I calculated the minimum direct gaps of 11 crystals that contain oxygen with r2SCAN, using VASP, and collect the results in the table below. I took the crystal structures from earlier relaxations performed with PBEsol. The mean atomic mass follows from the formula and does not depend on the calculations. The present results do not establish that every crystal considered here can be synthesized. Some of them are known only from calculations.

```
crystal,minimum direct gap (eV),mean atomic mass (u)
CoAsO3 (R3c),0.792,36
NaLiBi2O6 (R3),0.911,54
MgZnO2 (P3m1),2.291,30
SrTi2PbO6 (P4mm),2.450,49
PbSb2O6 (P-31m),2.805,61
BaZnO2 (P3_121),2.900,59
ZrHfPb2O6 (I4mm),3.067,78
ScNbO4 (P2_1),3.145,34
TaBO4 (I4_1/amd),4.079,43
Y3TaO7 (C222_1),4.264,51
Y3AlO6 (R3),5.372,39
```

The mean atomic mass and the minimum direct gap show no consistent relation across these crystals. The minimum direct gap ranges from 0.792 eV for CoAsO3 to 5.372 eV for Y3AlO6.